### Computed elastic constant C33, Young's modulus and longitudinal speed of sound for crystals that contain thorium

So we have 13 crystals that contain thorium. For each, the table shows the elastic constant C33, Young's modulus and longitudinal speed of sound, calculated with PET-MAD-S 1.6. The code was UPET.

```json
[
  {"crystal": "ThLaRu6B4", "structure": "P6/mmm", "C33 (GPa)": 424.0, "Young's modulus (GPa)": 283, "longitudinal speed of sound (km/s)": 5.847},
  {"crystal": "ThRu3B2", "structure": "P6/mmm", "C33 (GPa)": 468.8, "Young's modulus (GPa)": 294, "longitudinal speed of sound (km/s)": 5.748},
  {"crystal": "ThCu2Si2", "structure": "P4/nmm", "C33 (GPa)": 171.2, "Young's modulus (GPa)": 114, "longitudinal speed of sound (km/s)": 4.570},
  {"crystal": "ThGeSe", "structure": "I4/mmm", "C33 (GPa)": 149.0, "Young's modulus (GPa)": 137, "longitudinal speed of sound (km/s)": 4.324},
  {"crystal": "ThNCl", "structure": "P4/nmm", "C33 (GPa)": 98.4, "Young's modulus (GPa)": 114, "longitudinal speed of sound (km/s)": 4.219},
  {"crystal": "ThCu2Ge2", "structure": "P4/nmm", "C33 (GPa)": 170.5, "Young's modulus (GPa)": 101, "longitudinal speed of sound (km/s)": 4.113},
  {"crystal": "ThBrN", "structure": "P4/nmm", "C33 (GPa)": 41.4, "Young's modulus (GPa)": 94, "longitudinal speed of sound (km/s)": 3.564},
  {"crystal": "ThZn2", "structure": "P6/mmm", "C33 (GPa)": 70.9, "Young's modulus (GPa)": 89, "longitudinal speed of sound (km/s)": 3.486},
  {"crystal": "Th3Al2", "structure": "P4/mbm", "C33 (GPa)": 52.3, "Young's modulus (GPa)": 56, "longitudinal speed of sound (km/s)": 3.065},
  {"crystal": "Th2Sn", "structure": "I4/mcm", "C33 (GPa)": 78.7, "Young's modulus (GPa)": 68, "longitudinal speed of sound (km/s)": 3.046},
  {"crystal": "Th2Ag", "structure": "I4/mcm", "C33 (GPa)": 123.0, "Young's modulus (GPa)": 67, "longitudinal speed of sound (km/s)": 3.042},
  {"crystal": "Th2Al", "structure": "I4/mcm", "C33 (GPa)": 86.1, "Young's modulus (GPa)": 64, "longitudinal speed of sound (km/s)": 3.041},
  {"crystal": "Th2Zn", "structure": "I4/mcm", "C33 (GPa)": 90.0, "Young's modulus (GPa)": 70, "longitudinal speed of sound (km/s)": 3.032}
]
```

Which crystal has the highest elastic constant C33? That's ThRu3B2, at 468.8 GPa. The lowest belongs to ThBrN, at 41.4 GPa. Put the elastic constant C33 next to the Young's modulus. Mostly, when one goes up, so does the other. But look at Th2Ag and ThBrN. Th2Ag has the higher elastic constant C33, 123.0 GPa against 41.4 GPa. Yet its Young's modulus is lower: 67 GPa against 94 GPa. One more case is Th2Al against ThZn2. The elastic constant C33 goes 86.1 GPa for Th2Al and 70.9 GPa for ThZn2. The Young's modulus goes 64 GPa for Th2Al and 89 GPa for ThZn2. So Th2Al has the higher elastic constant C33, but its Young's modulus is lower.